# Exercise: minimum optical phonon frequency, volume per atom and maximum zone-centre phonon frequency without LO shift of crystals that contain lanthanum

Below are 13 crystals that contain lanthanum. Their minimum optical phonon frequency, volume per atom and maximum zone-centre phonon frequency without LO shift were computed at the PBE level with the unnamed code.

| crystal | min. optical phonon at Γ (cm⁻¹) | volume per atom (Å³) | max. phonon at Γ, no LO shift (cm⁻¹) |
|---|---|---|---|
| La3Al (Cu3Au type) | 39.1 | 30.957 | 141.62 |
| La2SbClF2 (P4mm) | 47.2 | 22.615 | 267.28 |
| LaAl3Ag (I4mm) | 88.6 | 21.300 | 323.09 |
| LaAl3Au (I4mm) | 78.7 | 21.087 | 334.63 |
| LaIrGe3 (I4mm) | 87.8 | 20.362 | 246.59 |
| LaAu2Si2 (I4/mmm) | 57.1 | 19.829 | 408.29 |
| LaB2 (I4/mmm) | 138.0 | 18.981 | 1086.34 |
| LaPd2Si2 (I4/mmm) | 98.7 | 18.491 | 357.22 |
| LaAgPbTeO6 (F-43m) | -249.1 | 14.735 | 637.80 |
| LaScAl2O6 (P-3m1) | 104.7 | 12.110 | 820.82 |
| LaB3O6 (C2) | 79.8 | 12.035 | 1412.12 |
| LaTi2AuO6 (P4/mmm) | -78.3 | 12.019 | 686.32 |
| LaLuAl2O6 (R32) | -110.1 | 10.724 | 726.43 |

The maximum zone-centre phonon frequency without LO shift and the volume per atom are roughly opposed here. A higher maximum zone-centre phonon frequency without LO shift generally comes with a smaller volume per atom. An exception to the trend: LaB2 has a higher maximum zone-centre phonon frequency without LO shift than LaTi2AuO6 (1086.34 cm⁻¹ against 686.32 cm⁻¹), but a larger volume per atom (18.981 Å³ against 12.019 Å³). We expect the densities to be slightly low. The reason is that PBE usually gives volumes slightly larger than measured. Look at the signs of the phonon frequencies in the table. A negative value marks an imaginary frequency. Such a frequency tells us that this form of the structure is not stable.